Calculated maximum gap near the Fermi level and defect formation energy for point defects in crystals that contain sulfur

Below you'll find 8 point defects in crystals that contain sulfur with their maximum gap near the Fermi level and defect formation energy. These are calculated values. The method was rev-vdW-DF2, run in Quantum ESPRESSO.

```json
[
  {"crystal": "ZnCdHgS3", "crystal structure": "C2", "defect": "S vacancy (site 2 of 4), cell of 23 atoms", "max. gap near the Fermi level (eV)": 1.03, "defect formation energy (eV)": 1.269},
  {"crystal": "W3MoSe3S5", "crystal structure": "Pm", "defect": "S-on-Se antisite (next to 3 W), cell of 24 atoms", "max. gap near the Fermi level (eV)": 0.94, "defect formation energy (eV)": -0.586},
  {"crystal": "MoS2", "crystal structure": "R3m", "defect": "Mo vacancy, −1% biaxial strain in the (0001) plane, cell of 35 atoms", "max. gap near the Fermi level (eV)": 0.58, "defect formation energy (eV)": 7.034},
  {"crystal": "WSeS", "crystal structure": "P3m1", "defect": "S interstitial, cell of 37 atoms", "max. gap near the Fermi level (eV)": 0.53, "defect formation energy (eV)": 1.248},
  {"crystal": "HfPtSe2S2", "crystal structure": "Pm", "defect": "Pt-on-S antisite (next to 1 Hf and 2 Pt), cell of 24 atoms", "max. gap near the Fermi level (eV)": 0.52, "defect formation energy (eV)": 1.570},
  {"crystal": "Sb4Te2Se3S", "crystal structure": "Cm", "defect": "S-on-Se antisite (site 1 of 3), cell of 30 atoms", "max. gap near the Fermi level (eV)": 0.49, "defect formation energy (eV)": -0.082},
  {"crystal": "Ge2TeS", "crystal structure": "R3m", "defect": "Te-on-Ge antisite (6-fold site), cell of 28 atoms", "max. gap near the Fermi level (eV)": 0.28, "defect formation energy (eV)": 1.536},
  {"crystal": "PdPtSe2S2", "crystal structure": "P-1", "defect": "Pd-on-Pt antisite (site 2 of 2), cell of 24 atoms", "max. gap near the Fermi level (eV)": 0.22, "defect formation energy (eV)": 0.001}
]
```

I see no clear relation between defect formation energy and maximum gap near the Fermi level in this table.

All defects here are neutral, and the energies assume atoms are exchanged with the pure elements.